Listed are 13 point defects in crystals that contain palladium with their density of states near the Fermi level and maximum atomic spin moment, as calculated in VASP with r2SCAN. Before these calculations, the structures had been relaxed with PBEsol.

```
crystal	crystal structure	defect	DOS within 0.4 eV of the Fermi level (states/eV per atom)	max. spin moment of an atom (μB)
CoNiPd	P3m1	25% Ag	0.933	2.1
CoNi3PdPt3	P-4m2	16.7% Cu	0.907	2.2
PdPt2	I4/mmm	Co-doped, cell of 27 atoms	1.308	2.3
Fe3Co5Pd2	P3m1	16.7% Cu	0.930	2.9
Fe2NiPd	P4/mmm	25% Co	0.662	3.0
FeCoPd	Imm2	Pd-on-Co antisite, cell of 27 atoms	0.735	3.1
Fe3Co2Pd	P4/mmm	16.7% Pt	0.577	3.1
Fe3CoNiPd	P4mm	16.7% Al	0.638	3.2
FePd	NiAs type	Pd vacancy, cell of 35 atoms	0.854	3.2
FeNiPdPt	Pmmm	25% Al	0.679	3.3
FePd3	Cu3Au type	Cu-doped, cell of 32 atoms	0.731	3.5
MnFeNi4Pd2	Pm	25% Pt	0.511	3.9
MnCoPd3Pt3	P-4m2	16.7% Cu	0.678	4.0
```

Of the crystals listed, Co-doped PdPt2 had the highest density of states near the Fermi level, 1.308 states/eV per atom, and MnFeNi4Pd2 with 25% Pt the lowest density of states near the Fermi level, 0.511 states/eV per atom. A tendency showed between density of states near the Fermi level and maximum atomic spin moment: as one rose, the other mostly fell.

The comparison of Cu-doped FePd3 with Fe3Co2Pd with 16.7% Pt ran the other way. With 0.731 states/eV per atom against 0.577 states/eV per atom, Cu-doped FePd3 had the higher density of states near the Fermi level, yet its maximum atomic spin moment of 3.5 μB was larger than the 3.1 μB of Fe3Co2Pd with 16.7% Pt. A mean density of states near the Fermi level of 0.702 states/eV per atom was found for the 9 crystals that contain iron, and of 0.957 states/eV per atom for the others.